### Crystals that contain hafnium: effective hole mass and minimum direct gap

Below are calculated values of effective hole mass and minimum direct gap for 15 crystals that contain hafnium. The calculations used PBEsol in SIESTA 5.4.2. The geometries used here come from an earlier relaxation with PBE. Mean atomic masses are taken from the formulas.

```
crystal	structure	hole mass (mₑ)	minimum direct gap (eV)	mean atomic mass (u)
HfZnO3	R3c	1.92	3.456	58.37
Zr3HfO8	Immm	1.92	3.457	48.35
Ca4HfO6	R-3c	1.80	3.674	39.53
Hf5GeN8	I-4	1.60	1.879	76.94
SrLiLaHf3O9	P3m1	1.56	3.484	60.86
Hf3SnO8	I-42m	1.50	3.593	65.18
Hf3SnO8	Pmm2	1.38	2.523	65.18
Sr2HfTiO6	Pmm2	1.35	2.856	49.76
Hf3Ge3N8	P-6	1.22	1.277	61.82
SrCaHf2O6	I-42m	1.01	4.079	58.07
Hf2Si3C5	P3m1	0.95	1.117	50.13
HfTiPb2O6	P4mm	0.54	2.132	73.68
HfTiS4	Pc	0.43	0.616	59.10
Zr3HfS8	I-42m	0.42	1.015	59.05
Zr3HfSe8	I-42m	0.30	0.678	90.33
```

Of all entries, SrCaHf2O6 shows the largest minimum direct gap (4.079 eV). The smallest minimum direct gap belongs to HfTiS4 (0.616 eV). The minimum direct gap and the effective hole mass tend to rise together. Some crystals do not follow this. SrCaHf2O6 and Hf5GeN8 do not fit the tendency. The minimum direct gap is 4.079 eV for SrCaHf2O6 and 1.879 eV for Hf5GeN8. The effective hole mass is 1.01 mₑ for SrCaHf2O6 and 1.60 mₑ for Hf5GeN8, so the effective hole mass of SrCaHf2O6 is smaller. The 9 crystals that contain oxygen have a mean minimum direct gap of 3.250 eV. The others have a mean of 1.097 eV.